**Films that contain nitrogen: mean nearest-neighbour distance, density of states near the Fermi level, work function and surface energy**

For 8 films that contain nitrogen, the mean nearest-neighbour distance, density of states near the Fermi level, work function and surface energy were calculated with LDA using CP2K. The results are collected in the following table.

```
crystal       crystal structure   film  mean nearest-neighbour distance (Å)  DOS within 0.2 eV of the Fermi level (states/eV per atom)  work function (eV)  surface energy (J/m²)
ZrN(001)              rock salt  6.9 Å                               2.2013                                                       0.31                2.66                   1.81
TiN(110)              rock salt  9.0 Å                               2.0182                                                       0.37                3.38                   3.27
ScTiN2(010)                Pmmn  4.4 Å                               2.0519                                                       0.42                2.61                   1.72
Ti5VN6(100)                C2/m  6.3 Å                               2.0134                                                       0.44                3.22                   1.61
VMoN2(10-10)              P-3m1  9.6 Å                               2.0108                                                       0.49                4.89                   2.69
VN(11-20)               WC type  9.5 Å                               1.9740                                                       0.52                4.45                   4.01
Ti2N(001)              I4_1/amd  8.9 Å                               2.0255                                                       0.55                3.77                   2.36
V2CN(110)                P4/mmm  4.1 Å                               1.9461                                                       0.92                4.21                   1.73
```

Crystals with a larger mean nearest-neighbour distance tend to have a lower density of states near the Fermi level. Ti2N(001) and Ti5VN6(100) run against this tendency. Ti2N(001) has the larger mean nearest-neighbour distance of the two (2.0255 Å against 2.0134 Å), yet its density of states near the Fermi level is higher (0.55 states/eV per atom against 0.44 states/eV per atom). The 4 crystals that contain vanadium have a mean density of states near the Fermi level of 0.59 states/eV per atom, the remaining ones a mean of 0.41 states/eV per atom. The density of states near the Fermi level ranges from 0.31 states/eV per atom for ZrN(001) to 0.92 states/eV per atom for V2CN(110).